For 13 point defects in crystals that contain germanium, the outward shift of the neighbours and maximum shift of a host atom were calculated with LDA. The calculations were done in VASP. The table shows the results.

| crystal | crystal structure | defect | mean outward shift of neighbours (Å) | max. shift of a host atom (Å) |
|---|---|---|---|---|
| Si2GeC | R3m | C vacancy, cell of 27 atoms | −0.234 | 1.5 |
| Si3Ge2C | P3m1 | Ge vacancy (site 2 of 2), cell of 23 atoms | −0.488 | 0.6 |
| Si3GeSnC3 | P3m1 | Sn-on-Ge antisite, cell of 32 atoms | 0.352 | 0.5 |
| Si3Ge3N8 | Pm | Si-on-N antisite (site 8 of 8), cell of 28 atoms | 0.173 | 0.4 |
| GePbO4 | Pmn2_1 | Ge-on-Pb antisite, cell of 24 atoms | −0.194 | 0.3 |
| NbGe2 | P6_222 | Ge-on-Nb antisite, cell of 27 atoms | 0.054 | 0.2 |
| Ge2SnTe2Se | P3m1 | Se-on-Ge antisite (next to 6 Te), cell of 24 atoms | 0.049 | 0.2 |
| SiGeN2O | Cc | Ge-on-Si antisite, cell of 30 atoms | 0.094 | 0.2 |
| Ge2SeS | R3m | Ge-on-Se antisite, cell of 28 atoms | −0.126 | 0.2 |
| Ge2Sn | P3m1 | Ge-on-Sn antisite (site 2 of 2), cell of 24 atoms | −0.118 | 0.1 |
| Co4Si3Ge | R3 | Co vacancy (next to 6 Co, 1 Ge and 6 Si), cell of 31 atoms | −0.029 | 0.1 |
| Si5GeN8 | I-4 | Ge-on-Si antisite (site 2 of 2), cell of 28 atoms | 0.086 | 0.1 |
| Ru4Si3Ge | R3 | Ge-on-Si antisite, cell of 32 atoms | 0.019 | 0.1 |

The Sn-on-Ge antisite in Si3GeSnC3 has an outward shift of the neighbours of 0.352 Å. This is the largest outward shift of the neighbours in the table. The Ge vacancy in Si3Ge2C has the smallest outward shift of the neighbours, at −0.488 Å. Knowing the outward shift of the neighbours of a crystal in this table does not help much to guess its maximum shift of a host atom.